The table below gives the Debye temperature, longitudinal speed of sound, estimated Vickers hardness and Poisson's ratio of 7 crystals that contain phosphorus, calculated with CHGNet 0.3.0 in the chgnet package.

```
crystal  structure  elastic Debye temperature (K)  longitudinal speed of sound (km/s)  estimated Vickers hardness (GPa)  Poisson's ratio
Ga4As3P      P-43m                         160.14                                 3.6                                 1             0.42
BP        wurtzite                         451.30                                 8.0                                 4             0.42
AlIn3P4      P-43m                         157.20                                 3.5                                 1             0.41
GaP       wurtzite                         245.94                                 5.2                                 2             0.41
Al3InP4      P-43m                         256.99                                 5.3                                 2             0.41
GaAlP2       P-4m2                         289.78                                 5.6                                 3             0.39
GaP           R-3m                         247.67                                 4.5                                 2             0.37
```

The longitudinal speed of sound and the Debye temperature tend to rise together: crystals with a higher longitudinal speed of sound mostly show a higher Debye temperature. An exception can be seen in GaP (wurtzite), whose longitudinal speed of sound (5.2 km/s) is higher than that of GaP (R-3m) (4.5 km/s), while its Debye temperature (245.94 K) is lower than that of GaP (R-3m) (247.67 K). The highest longitudinal speed of sound belongs to BP (8.0 km/s), and the lowest longitudinal speed of sound to AlIn3P4 (3.5 km/s).